## Young's modulus and mean nearest-neighbour distance of crystals that contain oxygen

All 7 crystals that contain oxygen in the table were run with PET-OMat-S+D3(BJ) in UPET, and the columns give Young's modulus and mean nearest-neighbour distance.

<table>
<tr><th>crystal</th><th>Young's modulus (GPa)</th><th>mean nearest-neighbour distance (Å)</th></tr>
<tr><td>Ba4Sb2O (I4/mmm)</td><td>54</td><td>3.0135</td></tr>
<tr><td>La2O3 (P-3m1)</td><td>110</td><td>2.4288</td></tr>
<tr><td>PbO (P4/nmm)</td><td>39</td><td>2.3410</td></tr>
<tr><td>Y2O3 (P-3m1)</td><td>128</td><td>2.2673</td></tr>
<tr><td>Lu2O3 (P-3m1)</td><td>145</td><td>2.2031</td></tr>
<tr><td>Na2SnTeO6 (R-3)</td><td>181</td><td>2.0207</td></tr>
<tr><td>Ti3VO8 (Cm)</td><td>156</td><td>1.8476</td></tr>
</table>

In general, a higher Young's modulus goes with a smaller mean nearest-neighbour distance in this table. Not every crystal follows the trend. For Ba4Sb2O the Young's modulus is 54 GPa, higher than the 39 GPa of PbO, and still its mean nearest-neighbour distance (3.0135 Å) is larger than that of PbO (2.3410 Å).